Calculations with PBEsol in GPAW 26.7.0 provide the formation energy, density and mean nearest-neighbour distance of 9 crystals of space group Amm2, which are set out in the table below. Unlike the other columns, the mean atomic mass is not calculated but simply follows from the formula of each crystal.

```
crystal     formation energy (eV/atom)  mean atomic mass (u)  density (g/cm³)  mean nearest-neighbour distance (Å)
WMoSiGe3                       −0.2274                    88            10.04                                 2.64
Au4SiSnSb4                      0.1226                   142            10.08                                 2.63
Ga3InSb3As                     −0.1057                    96             5.55                                 2.61
Zr2HfTiSi8                     −0.7015                    53             5.59                                 2.54
Ni2Cu3Ag                        0.0978                    69             9.65                                 2.50
YScAlN3                        −1.4887                    34             4.79                                 2.13
Zr2HfSnO8                      −3.0424                    51             7.56                                 2.05
TiVB2                          −0.8778                    30             5.20                                 2.03
WMoO5                          −2.0563                    51             6.56                                 1.89
```

Within this set, WMoSiGe3 has the largest mean nearest-neighbour distance, at 2.64 Å, whereas WMoO5 has the smallest mean nearest-neighbour distance, at 1.89 Å. As a rough tendency, rather than a strict rule, the mean nearest-neighbour distance is larger for those crystals whose mean atomic mass is higher. The comparison between WMoO5 and YScAlN3 does not fit this picture. The mean atomic mass of WMoO5 is 51 u, higher than the 34 u of YScAlN3, but the mean nearest-neighbour distance of WMoO5 is smaller, at 1.89 Å compared with 2.13 Å.